### The elastic constant C13, elastic constant C12 and minimum optical phonon frequency of crystals of space group I-4m2 compared

In the table that follows, each of 16 crystals of space group I-4m2 is listed with its elastic constant C13, elastic constant C12 and minimum optical phonon frequency, as calculated in VASP 6.6.1 with r2SCAN.

| crystal | C13 (GPa) | C12 (GPa) | min. optical phonon at Γ (cm⁻¹) |
|---|---|---|---|
| GaIn2Sb2P | 40.64 | 22.0 | 46 |
| AlGa2As3 | 52.43 | 25.2 | 74 |
| AlIn4P5 | 55.92 | 30.7 | 57 |
| Al3As2N | 74.52 | 50.7 | 93 |
| AlIn2Sb3 | 37.64 | 22.2 | 42 |
| In3As2N | 60.12 | 40.4 | 45 |
| AlIn2AsP2 | 55.43 | 32.0 | 58 |
| Mg4CdSe3S2 | 47.89 | 31.7 | 43 |
| ScAl2N3 | 152.36 | 54.4 | 214 |
| GaIn2As3 | 46.19 | 24.8 | 53 |
| AlIn4As5 | 47.24 | 26.1 | 46 |
| Cd2HgTe3 | 34.67 | 22.9 | 24 |
| Si2Sn | 48.62 | 24.5 | 70 |
| SiGe | 54.23 | 25.9 | 91 |
| GaB2PN2 | 132.29 | 33.9 | 194 |
| Cd3Se2S | 48.93 | 34.3 | 40 |

Broadly speaking, the crystals with a higher minimum optical phonon frequency are also those with a higher elastic constant C13, though the link is a tendency rather than a rule. One exception is Si2Sn compared with In3As2N. Its minimum optical phonon frequency of 70 cm⁻¹ exceeds the 45 cm⁻¹ of In3As2N, while its elastic constant C13 of 48.62 GPa is lower than the 60.12 GPa of In3As2N. Of all the crystals in the table, ScAl2N3 has the highest minimum optical phonon frequency, 214 cm⁻¹, and Cd2HgTe3 the lowest, 24 cm⁻¹.